Below are 11 crystals of the NiAs type. For each one the table gives the lattice parameter a and maximum zone-centre phonon frequency without LO shift, as calculated with PBE in SIESTA 5.4.2.

| crystal | a (Å) | max. phonon at Γ, no LO shift (cm⁻¹) |
|---|---|---|
| GeSn | 4.16 | 132.3 |
| TiAs | 3.69 | 270.7 |
| TaGe | 3.08 | 282.0 |
| ZnS | 3.63 | 288.3 |
| NiAs | 3.66 | 289.3 |
| NbCu | 4.04 | 350.3 |
| AlP | 3.61 | 430.7 |
| ZrN | 3.20 | 623.8 |
| HfN | 3.16 | 631.2 |
| NbN | 2.99 | 635.0 |
| TaN | 2.97 | 653.0 |

A higher maximum zone-centre phonon frequency without LO shift mostly comes with a smaller lattice parameter a in this table, though not in every case. Exceptions exist. For NbCu, the maximum zone-centre phonon frequency without LO shift is 350.3 cm⁻¹ and the lattice parameter a 4.04 Å, for TaGe they are 282.0 cm⁻¹ and 3.08 Å, so the maximum zone-centre phonon frequency without LO shift of NbCu is higher while its lattice parameter a is larger. The 4 crystals that contain nitrogen have a mean lattice parameter a of 3.08 Å. The rest average 3.70 Å.